## Results for crystals of four elements: formation energy and Poisson's ratio

For 9 crystals of four elements I calculated the formation energy and Poisson's ratio with MACE-MPA-0, using MACE, and the following table sets out the results.

```json
[
  {"crystal": "Pb4Te2SeS", "structure": "P4/mmm", "formation energy (eV/atom)": -0.44, "Poisson's ratio": 0.28},
  {"crystal": "ZnAlGaSe4", "structure": "I-4", "formation energy (eV/atom)": -0.75, "Poisson's ratio": 0.26},
  {"crystal": "Zn8SeS6O", "structure": "F-43m", "formation energy (eV/atom)": -0.84, "Poisson's ratio": 0.31},
  {"crystal": "Zr2V2SeS7", "structure": "Cm", "formation energy (eV/atom)": -1.09, "Poisson's ratio": 0.27},
  {"crystal": "Zn6TeSO4", "structure": "Cm", "formation energy (eV/atom)": -1.15, "Poisson's ratio": 0.34},
  {"crystal": "Ba2Hf2S5O", "structure": "I4/mmm", "formation energy (eV/atom)": -2.08, "Poisson's ratio": 0.27},
  {"crystal": "ZrNbPb2O6", "structure": "Fm-3m", "formation energy (eV/atom)": -2.31, "Poisson's ratio": 0.37},
  {"crystal": "LuGa2InO6", "structure": "R3", "formation energy (eV/atom)": -2.32, "Poisson's ratio": 0.32},
  {"crystal": "BaSrTi2O6", "structure": "Fm-3m", "formation energy (eV/atom)": -3.25, "Poisson's ratio": 0.24}
]
```

I can make out no clear relation between Poisson's ratio and formation energy in this table. Splitting the table into the 6 crystals that contain oxygen and the rest, I find mean values of Poisson's ratio of 0.31 and 0.27.